### Substitution energy, distance to the site's neighbours and change in volume per atom across a set of point defects in crystals that contain hafnium

Listed below are substitution energy, distance to the site's neighbours and change in volume per atom of 15 point defects in crystals that contain hafnium. Every value was calculated with PET-MAD-S 1.6+D3(BJ) using UPET 0.3.1.

| crystal | crystal structure | defect | substitution energy (eV) | mean distance to neighbours (Å) | change in volume (%) |
|---|---|---|---|---|---|
| ZrHfS4 | P2/m | As-doped, +2% biaxial strain in the (100) plane, cell of 24 atoms | 2.74 | 2.640 | -0.6 |
| HfSnSeS3 | P3m1 | As-doped, cell of 24 atoms | 2.26 | 2.651 | -1.3 |
| Ba2HfPbO6 | Fm-3m | Sb-doped, cell of 40 atoms | -2.30 | 2.029 | -1.6 |
| ZrHfSe2S2 | P-3m1 | Cl-doped, cell of 24 atoms | -0.88 | 2.664 | -0.9 |
| HfIN | R-3m | Y-doped, cell of 24 atoms | 0.03 | 2.327 | 1.6 |
| Zr2HfSe4S2 | P3m1 | Bi-doped, cell of 36 atoms | 2.96 | 3.080 | 0.8 |
| HfSn3SeS7 | Pm | Al-doped, cell of 24 atoms | -0.73 | 2.469 | -2.4 |
| ZrHfSeS3 | P3m1 | Bi-doped, cell of 24 atoms | 2.68 | 3.090 | 0.7 |
| Zr2HfSe6 | C2/m | Bi-doped, cell of 36 atoms | 4.16 | 2.861 | 1.4 |
| HfSeS | P2_1/m | Te-doped, cell of 24 atoms | 1.37 | 2.861 | 2.2 |
| HfS2 | CdI2 type | N-doped, +1.6% biaxial strain in the (0001) plane, cell of 27 atoms | 1.41 | 2.055 | -0.4 |
| Sr2HfSnO6 | I4/m | Al-doped, cell of 40 atoms | -1.84 | 1.952 | -2.2 |
| HfTiSi2C4 | P3m1 | Ga-doped, cell of 32 atoms | 1.55 | 2.055 | 1.0 |
| HfSe2 | CdI2 type | Sb-doped, −3% biaxial strain in the (0001) plane, cell of 27 atoms | 2.66 | 2.916 | 0.0 |
| HfSnS4 | P3m1 | Sc-doped, cell of 24 atoms | 0.55 | 2.562 | -1.0 |

At the top of the range, Bi-doped ZrHfSeS3 reaches a distance to the site's neighbours of 3.090 Å. At the bottom stands Al-doped Sr2HfSnO6 with 1.952 Å. As a rule, a higher substitution energy goes with a larger distance to the site's neighbours in this table. Against the trend, the distance to the site's neighbours of Ga-doped HfTiSi2C4 (2.055 Å) is smaller than that of Cl-doped ZrHfSe2S2 (2.664 Å), even though the substitution energy of Ga-doped HfTiSi2C4 is higher, 1.55 eV against -0.88 eV. On average, the distance to the site's neighbours is 2.824 Å for the 8 crystals that contain selenium and 2.231 Å for the others.

All defects here are neutral. Their energies refer to atoms exchanged with the pure elements.